Calculated mean nearest-neighbour distance and work function for films with (001) faces

This table lists the mean nearest-neighbour distance and work function of 11 films with (001) faces. We calculate all values with PBE in VASP 6.6.1.

```
crystal         crystal structure                     film  mean nearest-neighbour distance (Å)  work function (eV)
CoB(001)                     Pnma                    7.8 Å                                1.909               5.072
Ta4N5(001)                   I4/m                    6.4 Å                                2.068               2.841
Cu(001)                         –  11 Å, Cu at the surface                                2.543               4.459
TiCu(001)                       –  12 Å, Ti at the surface                                2.595               4.138
CdNiSb4(001)               P2_1/c                    9.9 Å                                2.642               4.131
Al3InCu(001)                    –  12 Å, In at the surface                                2.669               3.949
CaSi(001)                    Cmcm                    9.7 Å                                2.751               3.411
YScAs2(001)                     –  12 Å, Sc at the surface                                2.780               4.442
TaNb2(001)                   Fmmm                   21.1 Å                                2.825               4.540
In5Bi2As3(001)                  –  14 Å, Bi at the surface                                2.856               4.421
In(001)                       fcc                    9.5 Å                                3.364               3.855
```

Across these crystals, the mean nearest-neighbour distance and the work function do not relate in any obvious pattern. At 5.072 eV, the work function of CoB(001) is the largest in the table. Ta4N5(001) sits at the other end with 2.841 eV. CaSi(001) and YScAs2(001) have nearly the same mean nearest-neighbour distance (2.751 Å and 2.780 Å) but clearly different work functions (3.411 eV and 4.442 eV).